The table lists the gap between filled and empty levels and maximum atomic spin moment of 9 point defects in crystals that contain oxygen, calculated with PW91 in GPAW. Before these calculations, all structures were relaxed with PBE.

| crystal | crystal structure | defect | gap between filled and empty levels (eV) | max. spin moment of an atom (μB) |
|---|---|---|---|---|
| CsAlO2 | Fd-3m | Al interstitial, cell of 33 atoms | 0.72 | 0.134 |
| ZrSiO4 | I4_1/a | Ta-doped, cell of 24 atoms | 0.65 | 0.730 |
| InHO2 | Pmn2_1 | P-doped, cell of 32 atoms | 0.60 | 0.291 |
| ZrHfO4 | P-4m2 | Bi-doped, cell of 24 atoms | 0.21 | 0.160 |
| FeH4Cl2O2 | C2/m | 25% N | 0.17 | 3.687 |
| MgZnSi2O6 | R3 | 25% Ga | 0.00 | 0.091 |
| AlGa3O6 | R3 | Ga vacancy (site 3 of 3), cell of 39 atoms | 0.00 | 0.286 |
| MnNiO3 | R-3 | 25% Mg | 0.00 | 2.858 |
| Mg3Zn2O5 | C2/m | Zn vacancy, cell of 29 atoms | 0.00 | 0.149 |

Sorting the crystals by gap between filled and empty levels does not produce any clear ordering in maximum atomic spin moment.